**Computed surface energy and mean nearest-neighbour distance of films that contain sulfur**

The table lists the surface energy and mean nearest-neighbour distance of 10 films that contain sulfur. All values were calculated with PET-OMAD-S in UPET 0.3.1.

```
crystal          crystal structure    film  surface energy (J/m²)  mean nearest-neighbour distance (Å)
Cd4Se3S(010)                    Cm   8.5 Å                  0.310                                2.538
NaBiS2(11-20)                 R-3m  16.3 Å                  0.505                                2.692
Ti2SeS(100)                   Imm2   8.4 Å                  1.508                                2.448
ScAgS2(11-20)                  R3m   7.4 Å                  0.566                                2.431
PdSbS(001)                   P2_13   6.3 Å                  0.557                                2.432
Pb5SeS4(100)                I4/mmm   6.3 Å                  0.643                                2.787
Mg2Zn2Te3S(010)                 Cm   4.3 Å                  0.265                                2.445
Zn6Se5S(010)                    Cm  12.1 Å                  0.390                                2.364
SnPb4S5(100)                I4/mmm   4.2 Å                  0.253                                2.686
ZnS(10-10)                wurtzite   9.8 Å                  0.463                                2.265
```

Among these crystals, the surface energy of Ti2SeS(100) is highest, at 1.508 J/m². The surface energy of SnPb4S5(100) is lowest, at 0.253 J/m². The mean nearest-neighbour distance does not follow the surface energy in any clear way in these data.